**Crystals of space group Pmm2: net spin moment per atom and Fermi velocity**

The following table holds calculated values. It gives the net spin moment per atom and Fermi velocity for 9 crystals of space group Pmm2. The calculations used PBEsol in Quantum ESPRESSO 7.5. The crystal structures had been relaxed beforehand with a different method, PBE. The column for mean atomic mass needs no calculation. It is taken from the chemical formula.

```
crystal  net moment per atom (μB)  mean Fermi velocity (×10⁵ m/s)  mean atomic mass (u)
Co3Ir                         1.3                             2.9                  92.3
Co2NiRh                       1.2                             2.7                  69.9
Co2NiPd                       1.2                             2.8                  70.7
Co2NiIr                       1.1                             2.7                  92.2
Co2NiAg                       1.0                             2.3                  71.1
Co2NiCu                       1.0                             2.5                  60.0
RbTiSeO                       0.2                             1.8                  57.1
CsTiSeO                       0.2                             1.9                  68.9
NiCu2Pt                       0.1                             2.7                  95.2
```

Among these crystals, the net spin moment per atom is largest for Co3Ir (1.3 μB). It is smallest for NiCu2Pt (0.1 μB). As a rule, a higher Fermi velocity goes with a larger net spin moment per atom in this table. Compare NiCu2Pt with Co2NiAg. The Fermi velocity is higher for NiCu2Pt (2.7 ×10⁵ m/s against 2.3 ×10⁵ m/s). The net spin moment per atom is smaller for NiCu2Pt (0.1 μB against 1.0 μB). This runs against the tendency. 6 crystals in the table contain cobalt. Their mean net spin moment per atom is 1.1 μB. The mean for the other crystals is 0.2 μB.